**Change in volume per atom and substitution energy of point defects in crystals that contain boron**

We used VASP with rev-vdW-DF2 to calculate the change in volume per atom and substitution energy of 7 point defects in crystals that contain boron. The table shows the values.

```
crystal  crystal structure                      defect  change in volume (%)  substitution energy (eV)
BSbN2                P-3m1   O-doped, cell of 32 atoms                 -1.30                    -2.996
BP                P6_3/mmc   C-doped, cell of 36 atoms                 -1.24                     1.418
BAs               P6_3/mmc  Si-doped, cell of 48 atoms                 -1.22                     0.536
AlBN2                   Cm   O-doped, cell of 32 atoms                 -0.10                    -0.180
GaBP2                  R3m  Cd-doped, cell of 28 atoms                  0.98                     1.756
AlB3N4                  Pm  Ge-doped, cell of 32 atoms                  3.00                     4.086
BN                   P-6m2  Sn-doped, cell of 36 atoms                 18.11                     6.766
```

- The largest change in volume per atom in the table is that of Sn-doped BN, 18.11 %. The smallest is that of O-doped BSbN2, -1.30 %.
- There is a tendency for the change in volume per atom to increase with the substitution energy.
- An exception is C-doped BP. Its substitution energy is higher than that of O-doped AlBN2 (1.418 eV against -0.180 eV), but its change in volume per atom is smaller: -1.24 % against -0.10 %.

The defects carry no charge. Their energies refer to atoms exchanged with the pure elements.